A table of ionisation energy, surface energy and electron affinity for films with (010) faces

We calculated the ionisation energy, surface energy and electron affinity of 6 films with (010) faces with PBE in VASP, and the results are listed below.

```json
[
  {"crystal": "BaF2(010)", "crystal structure": "Pnma", "film": "6.2 Å", "ionisation energy (eV)": 6.63, "surface energy (J/m²)": 0.471, "electron affinity (eV)": 1.058},
  {"crystal": "CuTe2Br(010)", "crystal structure": "P2_1/c", "film": "4.8 Å", "ionisation energy (eV)": 5.45, "surface energy (J/m²)": 0.203, "electron affinity (eV)": 5.330},
  {"crystal": "TaNbO5(010)", "crystal structure": "P2_1/m", "film": "7.7 Å", "ionisation energy (eV)": 6.51, "surface energy (J/m²)": 0.592, "electron affinity (eV)": 4.017},
  {"crystal": "Al2GaP3(010)", "crystal structure": "Imm2", "film": "17.5 Å", "ionisation energy (eV)": 5.53, "surface energy (J/m²)": 0.923, "electron affinity (eV)": 4.335},
  {"crystal": "Al3Ga2Sb2As3(010)", "crystal structure": "Cm", "film": "6.3 Å", "ionisation energy (eV)": 5.04, "surface energy (J/m²)": 0.593, "electron affinity (eV)": 4.808},
  {"crystal": "BiSbO4(010)", "crystal structure": "Cmmm", "film": "7.4 Å", "ionisation energy (eV)": 6.15, "surface energy (J/m²)": 0.219, "electron affinity (eV)": 4.523}
]
```

As a rule of thumb, the ionisation energy tends to be lower where the electron affinity is larger. There are exceptions. Not every crystal fits, though. CuTe2Br(010) has a larger electron affinity than Al3Ga2Sb2As3(010) (5.330 eV against 4.808 eV), yet a higher ionisation energy (5.45 eV against 5.04 eV). No crystal here goes above the ionisation energy of BaF2(010), which is 6.63 eV, or below that of Al3Ga2Sb2As3(010), which is 5.04 eV.